How crystals of four elements compare in birefringence, mean nearest-neighbour distance and effective hole mass

The table below lists the birefringence, mean nearest-neighbour distance and effective hole mass of 10 crystals of four elements, all calculated with r2SCAN in the unnamed code.

```
crystal      structure  birefringence, extraordinary less ordinary index  mean nearest-neighbour distance (Å)  hole mass (mₑ)
K2NaSbS4         I-42m                                             0.020                                2.631           1.450
Na2BeSnS4          I-4                                             0.019                                2.323           0.685
NaZr2BiO6           R3                                            −0.100                                2.116           3.543
HfZn2SiO6           R3                                            −0.031                                1.859           2.997
LuYV2O8            I-4                                            −0.103                                1.824           2.172
Li4Zn4AsP3       P-43m                                             0.000                                2.484           0.226
La2MgHfO6          R-3                                            −0.095                                2.131           1.101
CaBiAsO6          P312                                            −0.320                                1.939           3.919
Ti4PdPt3Ge4      P-43m                                             0.000                                2.566           0.653
Be4CdSe2S3         R3m                                             0.073                                2.164           0.697
```

Where the mean nearest-neighbour distance is larger, the effective hole mass is usually smaller. The rule does not hold for every pair. K2NaSbS4 has a larger mean nearest-neighbour distance than Na2BeSnS4 (2.631 Å against 2.323 Å), yet a larger effective hole mass (1.450 mₑ against 0.685 mₑ).

A mean effective hole mass of 2.746 mₑ for the 5 crystals that contain oxygen stands against 0.742 mₑ for all the others. No other crystal in the table reaches the effective hole mass of CaBiAsO6, 3.919 mₑ, and none falls below that of Li4Zn4AsP3, 0.226 mₑ.